The table below lists the maximum zone-centre phonon frequency without LO shift, minimum optical phonon frequency and mean nearest-neighbour distance of 13 crystals that contain bismuth, all of which were calculated with MACE-MPA-0+D3(BJ) in MACE 0.3.16.

```
crystal	structure	max. phonon at Γ, no LO shift (cm⁻¹)	min. optical phonon at Γ (cm⁻¹)	mean nearest-neighbour distance (Å)
Bi4Sb2Te9	C2/m	165.1	38.0	3.0623
Bi2Sb4Te9	Cm	171.2	39.9	3.0462
MnBi2Te2Se2	R3m	180.1	32.6	2.8597
AgBiPI	R3m	212.1	40.0	2.8140
Bi2Te2S	R-3m	219.9	44.9	3.0131
PrBiTe2Cl2	P4mm	252.2	-30.7	2.9519
Bi4Te3S3	R3m	263.2	20.4	2.9559
Bi2TeS2	I4_1md	307.1	-36.8	2.7086
Bi2SI2O	P-4m2	325.4	-96.0	2.8777
Bi2SBr2O	P-4m2	338.6	-92.7	2.8240
Al3BiO6	Cm	788.0	-73.7	1.8775
NaZr2BiO6	P4/mmm	790.8	-174.2	2.2306
Ca2TaBiO6	Amm2	853.6	-45.2	2.0108
```

Among these crystals, Bi4Sb2Te9 has the largest mean nearest-neighbour distance, at 3.0623 Å, while Al3BiO6 has the smallest, at 1.8775 Å. Looking across the table, the mean nearest-neighbour distance and the maximum zone-centre phonon frequency without LO shift mostly move in opposite directions, so that a larger mean nearest-neighbour distance usually comes with a lower maximum zone-centre phonon frequency without LO shift. Against this trend, Bi4Te3S3 combines a larger mean nearest-neighbour distance than MnBi2Te2Se2 (2.9559 Å versus 2.8597 Å) with a maximum zone-centre phonon frequency without LO shift that is higher (263.2 cm⁻¹ versus 180.1 cm⁻¹). The comparison of Bi2SI2O with AgBiPI also runs against the trend, since Bi2SI2O reaches a larger mean nearest-neighbour distance (2.8777 Å versus 2.8140 Å) but its maximum zone-centre phonon frequency without LO shift (325.4 cm⁻¹) is higher than that of AgBiPI (212.1 cm⁻¹). Negative entries in this table of phonon frequencies should be read as imaginary frequencies. Their presence shows that the structure cannot remain stable in this form.